# Calculated density and volume per atom of crystals of space group P6_3/mmc

For 19 crystals of space group P6_3/mmc, the table gives density and volume per atom as calculated with RPBE in VASP. The mean atomic mass needs no calculation of the crystal, since the formula fixes it.

| crystal | density (g/cm³) | mean atomic mass (u) | volume per atom (Å³) |
|---|---|---|---|
| B | 2.2 | 11 | 7.99 |
| Mg | 1.7 | 24 | 23.76 |
| P | 3.5 | 31 | 14.88 |
| Ca | 1.5 | 40 | 44.57 |
| V | 5.9 | 51 | 14.23 |
| Mn | 8.2 | 55 | 11.13 |
| Cu | 8.5 | 64 | 12.47 |
| Ga | 5.9 | 70 | 19.70 |
| As | 6.3 | 75 | 19.70 |
| Sr | 2.5 | 88 | 58.55 |
| Ru | 12.0 | 101 | 14.04 |
| Sb | 7.2 | 122 | 27.95 |
| Te | 6.3 | 128 | 33.44 |
| Cs | 1.7 | 133 | 131.38 |
| Lu | 9.5 | 175 | 30.68 |
| Ta | 15.7 | 181 | 19.13 |
| Re | 20.5 | 186 | 15.08 |
| Os | 21.8 | 190 | 14.48 |
| Pb | 10.4 | 207 | 33.24 |

The density and the mean atomic mass tend to rise together: a crystal whose density is higher usually has a higher mean atomic mass. Against the trend, the mean atomic mass of Mn (55 u) is lower than that of Cs (133 u), even though the density of Mn is higher, 8.2 g/cm³ against 1.7 g/cm³. Comparing volumes per atom, 131.38 Å³ for Cs and 11.13 Å³ for Mn, shows why Cs is the less dense crystal despite its heavier atoms. Density is mean atomic mass divided by volume per atom, and here the volume difference wins.